# Calculated defect formation energy and density of states near the Fermi level of point defects in crystals that contain silicon

For 8 point defects in crystals that contain silicon, the defect formation energy and density of states near the Fermi level were calculated with PBE using GPAW, and the results are collected below.

| crystal | crystal structure | defect | defect formation energy (eV) | DOS within 0.4 eV of the Fermi level (states/eV per atom) |
|---|---|---|---|---|
| ZrTa3Si2 | Pmc2_1 | Ta vacancy (next to 4 Si, 7 Ta and 4 Zr), cell of 23 atoms | 3.123 | 0.57 |
| W3MoSi8 | P2/m | W vacancy (site 1 of 2), cell of 23 atoms | 3.115 | 0.13 |
| Sc2Pt3Si2 | Pbam | Si interstitial, cell of 29 atoms | 3.026 | 0.32 |
| Ti3Co3Si2Ge | P-62m | Ti-on-Si antisite, cell of 27 atoms | 2.721 | 0.71 |
| SiGe7 | Cm | Ge vacancy (site 5 of 7), cell of 31 atoms | 2.156 | 0.15 |
| MoSi3C4 | P3m1 | C interstitial, cell of 33 atoms | 1.851 | 0.24 |
| TaSiAs | P4/nmm | H interstitial, cell of 25 atoms | 1.301 | 0.26 |
| Si2GeC | R3m | C-on-Ge antisite, cell of 28 atoms | −0.914 | 0.20 |

The highest defect formation energy in the table belongs to the Ta vacancy in ZrTa3Si2 (3.123 eV), the lowest defect formation energy to the C-on-Ge antisite in Si2GeC (−0.914 eV). Within these crystals, the defect formation energy gives little guide to the density of states near the Fermi level. The defect formation energy of the Ta vacancy in ZrTa3Si2 (3.123 eV) is close to that of the W vacancy in W3MoSi8 (3.115 eV), yet their density of states near the Fermi level values differ clearly (0.57 states/eV per atom and 0.13 states/eV per atom).

Each defect is neutral, and its energy assumes that atoms are exchanged with the pure elements.